Crystals that contain calcium, calculated minimum direct gaps

The table lists the minimum direct gaps of 11 crystals that contain calcium, calculated with PBEsol in SIESTA. Structural relaxation preceded these calculations and was carried out with LDA. The mean atomic mass in the table is taken from the chemical formula, not from the calculations.

```
crystal,structure,mean atomic mass (u),minimum direct gap (eV)
SrCaTi2O6,P4/mmm,31.94,2.174
BaCaTi2O6,P4/mmm,36.91,2.135
Ca2TaBiO6,I4/m,56.61,2.397
CaLa2HfO6,P2_1/c,59.24,4.496
BaCaH4,P-6m2,30.24,2.155
BaCaPt3O8,R3m,68.51,0.543
SrCaZr2O6,P4/mmm,40.61,3.324
SrCaHf4Sn2O12,I4/mmm,63.55,3.170
CaTi2PbO6,P4/mmm,43.90,2.107
SrCaTi4Sn2O12,I4/mmm,37.43,1.414
CaPt3PbO8,R3m,73.89,0.635
```

The mean atomic mass and the minimum direct gap show no clear relation in this table.